Computed density of states near the Fermi level and defect formation energy across a set of copper interstitials in crystals that contain carbon

For each of 8 copper interstitials in crystals that contain carbon, the following table gives the density of states near the Fermi level and defect formation energy as calculated with PBEsol in VASP.

```
crystal    crystal structure                             defect  DOS within 0.4 eV of the Fermi level (states/eV per atom)  defect formation energy (eV)
WSiC2                 P6_3mc  Cu interstitial, cell of 33 atoms                                                       0.36                          1.17
Si2GeC                  P3m1  Cu interstitial, cell of 33 atoms                                                       0.17                          1.59
Ge3C                  P6_3mc  Cu interstitial, cell of 33 atoms                                                       0.21                          1.78
Si2GeSnC2               P3m1  Cu interstitial, cell of 25 atoms                                                       0.17                          2.20
Si9GeC2                   Pm  Cu interstitial, cell of 25 atoms                                                       0.15                          1.48
Si3GeSnC3               P3m1  Cu interstitial, cell of 33 atoms                                                       0.15                          1.12
SnC                      R3m  Cu interstitial, cell of 33 atoms                                                       0.14                          2.33
Si5C                   I-4m2  Cu interstitial, cell of 31 atoms                                                       0.16                          0.63
```

No clear relation between the density of states near the Fermi level and the defect formation energy is apparent in this table. The lowest density of states near the Fermi level is found for the Cu interstitial in SnC (0.14 states/eV per atom), the highest density of states near the Fermi level for the Cu interstitial in WSiC2 (0.36 states/eV per atom). All defects are treated as neutral. Their energies are given for atoms exchanged with the pure elements.